**Bismuth-doped crystals that contain platinum compared by change in volume per atom and distance to the site's neighbours**

For 6 bismuth-doped crystals that contain platinum, the following table gives the change in volume per atom and distance to the site's neighbours as calculated with r2SCAN in VASP.

```
crystal,crystal structure,defect,change in volume (%),mean distance to neighbours (Å)
PtS,P4_2/mmc,"Bi-doped, cell of 32 atoms",3.3,2.6813
Pt8Si5Ge3,Pm,"Bi-doped, cell of 32 atoms",2.9,2.8669
Rb2PtCl4,P4/mmm,"Bi-doped, cell of 28 atoms",2.4,2.7221
Pt,fcc,"Bi-doped, cell of 27 atoms",2.1,2.8336
PtSn,NiAs type,"Bi-doped, cell of 32 atoms",0.8,2.8278
PtTe2,CdI2 type,"Bi-doped, cell of 27 atoms",0.7,2.8028
```

Sorting by change in volume per atom leaves the distance to the site's neighbours scattered without a clear pattern. No crystal here goes above the change in volume per atom of Bi-doped PtS, which is 3.3 %, or below that of Bi-doped PtTe2, which is 0.7 %.